We calculated the minimum direct gaps of 9 crystals that contain silicon with PBE0@PBE, using GPAW 26.7.0, and collected the results in this table. The structures used here come from an earlier relaxation with r2SCAN. The mean atomic mass is taken from the formula rather than from the calculations.

```
crystal,structure,mean atomic mass (u),minimum direct gap (eV)
ZnSi2SnO6,C2/c,34,5.049
Cd4Si3GeN8,P1,45,3.752
Si3CO8,P1,19,8.617
Hf2SiSnO8,Pmmm,53,4.638
Si3SnO8,P1,28,6.530
Si2GeSnS8,P3,42,2.804
ZrSi2O6,C222,27,7.778
SiGe3O8,P2/m,31,5.002
Si3Ge3N8,P31c,30,5.938
```

The minimum direct gap and the mean atomic mass mostly move in opposite directions, so a larger minimum direct gap usually means a lower mean atomic mass. Hf2SiSnO8 doesn't follow this tendency: its minimum direct gap is larger than that of Si2GeSnS8 (4.638 eV against 2.804 eV), yet its mean atomic mass is higher (53 u against 42 u). At 8.617 eV, the minimum direct gap of Si3CO8 is the largest minimum direct gap here. The smallest minimum direct gap is that of Si2GeSnS8, at 2.804 eV.

Some of these crystals exist only on paper, and calculations of this kind can't say whether all of them can be made.